Calculations with r2SCAN in the unnamed code supplied the formation energy, maximum atomic spin moment and lattice parameter a shown here for 9 crystals of space group F-43m that contain oxygen.

| crystal | formation energy (eV/atom) | max. spin moment of an atom (μB) | a (Å) |
|---|---|---|---|
| Cu6SiO8 | -0.695 | 0.595 | 9.500 |
| TiNi4PbO8 | -1.588 | 1.621 | 8.503 |
| TiNi4SnO8 | -1.749 | 1.635 | 8.424 |
| TiNi4GeO8 | -1.801 | 1.636 | 8.272 |
| BaCaRuBO6 | -1.829 | 1.612 | 7.515 |
| TiNi4SiO8 | -2.022 | 1.633 | 8.185 |
| BaCaInRuO6 | -2.125 | 1.766 | 8.106 |
| BaCaGaRuO6 | -2.205 | 1.720 | 7.847 |
| BaCaAlRuO6 | -2.519 | 1.695 | 7.748 |

Formation energy and lattice parameter a tend to rise together here: where the formation energy is higher, the lattice parameter a is usually larger too. For BaCaRuBO6 (formation energy -1.829 eV/atom, lattice parameter a 7.515 Å) and BaCaInRuO6 (formation energy -2.125 eV/atom, lattice parameter an 8.106 Å), the tendency fails: the higher formation energy belongs to BaCaRuBO6, yet its lattice parameter a is smaller. Splitting the table, the 4 crystals that contain calcium average 7.804 Å in lattice parameter a, while the others average 8.577 Å. Values of lattice parameter a range from 7.515 Å for BaCaRuBO6 up to 9.500 Å for Cu6SiO8. For TiNi4SiO8 8.185 Å, TiNi4GeO8 8.272 Å, TiNi4SnO8 8.424 Å, TiNi4PbO8 8.503 Å, where one element moves down its group, the lattice parameter a goes up at every step.